## Computed interlayer binding energy, layer spacing, band gap and mean nearest-neighbour distance of sheets that contain bismuth

Covered here: 8 sheets that contain bismuth, each with its interlayer binding energy, layer spacing, band gap and mean nearest-neighbour distance as calculated by PBE+D3(BJ) in VASP.

\begin{tabular}{lrrrrr}
\hline
crystal & form & binding energy of the two layers (J/m²) & layer spacing (Å) & band gap (eV) & mean nearest-neighbour distance (Å) \\
\hline
Bi2Se3 & turned 180°, Se over Bi & 0.373 & 9.666 & 0.6 & 2.902 \\
ScBiTeSe2 & turned 180°, Te over Sc & 0.361 & 9.786 & 0.2 & 2.830 \\
BiSbSe3 & parallel, Se over Sb & 0.343 & 9.790 & 0.5 & 2.860 \\
BiSbTeSe2 & parallel, Se over Sb & 0.344 & 10.019 & 0.7 & 2.900 \\
Bi2S3 & parallel, S over S & 0.200 & 10.126 & 1.0 & 2.776 \\
BiSbTe3 & parallel, Te over Sb & 0.384 & 10.448 & 0.6 & 3.053 \\
Bi2TeSe2 & parallel, Se over Se & 0.216 & 10.824 & 0.9 & 2.942 \\
Bi3N4 & turned 180°, N over N & 7.414 & 13.488 & 0.0 & 2.122 \\
\hline
\end{tabular}

In general, a larger band gap goes with a lower interlayer binding energy in this table. Consider BiSbTe3 and ScBiTeSe2. Although the band gap of BiSbTe3 is larger (0.6 eV against 0.2 eV), its interlayer binding energy is higher: 0.384 J/m² against 0.361 J/m². At 7.414 J/m², the interlayer binding energy of Bi3N4 is the highest listed. Bi2S3 sits at the other end with 0.200 J/m².